Calculations with PBE+D3(BJ) in VASP gave the Fermi velocity, formation energy and mean nearest-neighbour distance listed here. The table holds 12 crystals that contain lead.

| crystal | structure | mean Fermi velocity (×10⁵ m/s) | formation energy (eV/atom) | mean nearest-neighbour distance (Å) |
|---|---|---|---|---|
| BePbN2 | P-6m2 | 2.21 | 1.238 | 1.99 |
| PdPbBi | I4mm | 8.75 | −0.215 | 2.95 |
| SiPbSb2 | R3m | 5.37 | 0.299 | 2.68 |
| HfPbPN | R3m | 4.25 | −0.624 | 2.44 |
| GePbAs2 | P3m1 | 3.68 | 0.137 | 2.53 |
| PtPb2 | I4/mmm | 7.50 | −0.076 | 2.96 |
| Zn2CdPb | F-43m | 10.15 | 0.249 | 3.03 |
| CdAg2Pb | F-43m | 10.88 | 0.132 | 3.02 |
| PdPb2 | I4/mmm | 7.95 | −0.145 | 2.96 |
| HfSnPbC | Pmm2 | 5.06 | 0.371 | 2.37 |
| GePb2C | P3m1 | 3.97 | 1.061 | 2.45 |
| LiAlAuPb | F-43m | 9.10 | −0.007 | 2.96 |

CdAg2Pb has the highest Fermi velocity, at 10.88 ×10⁵ m/s. BePbN2 has the lowest, at 2.21 ×10⁵ m/s. Mean nearest-neighbour distance and Fermi velocity tend to go together. Where the mean nearest-neighbour distance is larger, the Fermi velocity is usually higher too. GePbAs2 and HfSnPbC are one exception. The mean nearest-neighbour distance of GePbAs2 is larger (2.53 Å against 2.37 Å). But its Fermi velocity is lower (3.68 ×10⁵ m/s against 5.06 ×10⁵ m/s).